Calculation setup: HSE06, code unnamed. The table gives density and band gap for 9 crystals of space group Cm. The average atomic mass column is taken from the chemical formula, not computed.

| crystal | density (g/cm³) | band gap (eV) | mean atomic mass (u) |
|---|---|---|---|
| ZrHfV4 | 8.025 | 0.00 | 78.91 |
| HgCdSe2 | 6.683 | 0.64 | 117.74 |
| Ga3BSb3N | 5.722 | 0.00 | 74.91 |
| AlGa2Cd3Sb3Te3 | 5.423 | 0.94 | 104.31 |
| Ga3BAs3N | 5.422 | 0.00 | 57.34 |
| MgZn3Se4 | 4.644 | 2.56 | 67.04 |
| Ga3BP3N | 4.298 | 0.29 | 40.86 |
| B2AsP | 4.222 | 1.72 | 31.88 |
| CaMg3Se4 | 3.123 | 3.48 | 53.61 |

- Density ranges from 3.123 g/cm³ for CaMg3Se4 to 8.025 g/cm³ for ZrHfV4.
- Sorting by mean atomic mass roughly sorts by density as well, with a higher mean atomic mass usually meaning a higher density.
- HgCdSe2 and ZrHfV4 do not fit the tendency. The mean atomic mass of HgCdSe2 is higher (117.74 u against 78.91 u), while its density is lower (6.683 g/cm³ against 8.025 g/cm³).
- Why is HgCdSe2 less dense than ZrHfV4 with heavier atoms? The volume per atom is 29.26 Å³ for HgCdSe2 and 16.33 Å³ for ZrHfV4, and density is mean atomic mass over that volume. The volume term wins.
- Density increases steadily down the group: Ga3BP3N 4.298 g/cm³, Ga3BAs3N 5.422 g/cm³, Ga3BSb3N 5.722 g/cm³.